Calculated formation energy, mean nearest-neighbour distance and density for crystals that contain hafnium

We calculated the formation energy, mean nearest-neighbour distance and density of 15 crystals that contain hafnium with LDA, using VASP, and list them in the table. Only the mean atomic mass is not a calculated result. It is obtained from the formula.

```
crystal            formation energy (eV/atom)  mean nearest-neighbour distance (Å)  mean atomic mass (u)  density (g/cm³)
HfTi3AlN3 (P-3m1)                       −1.78                                 2.18                  48.9            7.116
Sr2HfTiO6 (I4/m)                        −3.70                                 2.08                  49.8            6.725
Hf2NbVO8 (Cmm2)                         −3.38                                 1.98                  52.4            7.671
HfSnO4 (Cmmm)                           −3.00                                 2.06                  60.2            8.298
ZrHfVN3 (P-3m1)                         −1.88                                 2.16                  60.4            9.681
HfTiCN (P4/mmm)                         −1.61                                 2.18                  63.1            9.932
Ba2ZrHfO6 (Fm-3m)                       −3.75                                 2.24                  64.0            7.479
Hf2TaIrO8 (Cmm2)                        −3.04                                 2.00                  71.5           10.227
HfTaNb2N4 (Pmm2)                        −1.70                                 2.18                  75.2           11.911
HfSi2 (Fddd)                            −0.61                                 2.61                  78.2            8.382
HfTiSiGe (Pm)                           −0.78                                 2.54                  81.8            8.556
HfNbV2Se8 (P2/m)                        −0.76                                 2.46                  83.8            6.963
Hf3Cu4Ge2 (P-62m)                       −0.50                                 2.48                 103.9           11.731
Hf2Se3S (P3m1)                          −1.42                                 2.59                 104.3            7.652
HfHg2Se4 (I-4)                          −0.49                                 2.55                 127.9            7.906
```

The largest mean nearest-neighbour distance belongs to HfSi2 (2.61 Å) and the smallest to Hf2NbVO8 (1.98 Å). The mean nearest-neighbour distance and the formation energy largely go together: a larger mean nearest-neighbour distance usually comes with a higher formation energy. Ba2ZrHfO6 and HfSnO4 provide a counterexample. The mean nearest-neighbour distance of Ba2ZrHfO6 is larger (2.24 Å against 2.06 Å), but the formation energy of Ba2ZrHfO6 is lower (−3.75 eV/atom against −3.00 eV/atom).